# Crystals that contain silicon: band gaps

We calculated band gaps for 8 crystals that contain silicon with r2SCAN, using VASP, and put the results in the table below. All structures had already been relaxed with PBE before these calculations. The mean atomic mass is fixed by the formula alone and isn't an output of the calculations.

| crystal | mean atomic mass (u) | band gap (eV) |
|---|---|---|
| ZrSiO4 (P2) | 30.6 | 5.41 |
| ZrTiSiSnO8 (P-1) | 34.5 | 2.02 |
| SiGeSn2O8 (Cmmm) | 38.8 | 1.79 |
| MgSiN2 (P-6m2) | 20.1 | 0.59 |
| CoMoSi4 (Cmme) | 44.5 | 0.00 |
| SiSn (R-3m) | 73.4 | 0.00 |
| Co4RuSi10 (I4/mmm) | 41.2 | 0.00 |
| TaSiGe (I4mm) | 93.9 | 0.00 |

The 3 crystals that contain oxygen have a mean band gap of 3.07 eV, the rest 0.12 eV. Crystals with a higher mean atomic mass mostly have a smaller band gap. It doesn't hold for ZrTiSiSnO8 compared with MgSiN2. Its mean atomic mass is higher (34.5 u against 20.1 u), yet its band gap, at 2.02 eV, is larger than that of MgSiN2, at 0.59 eV.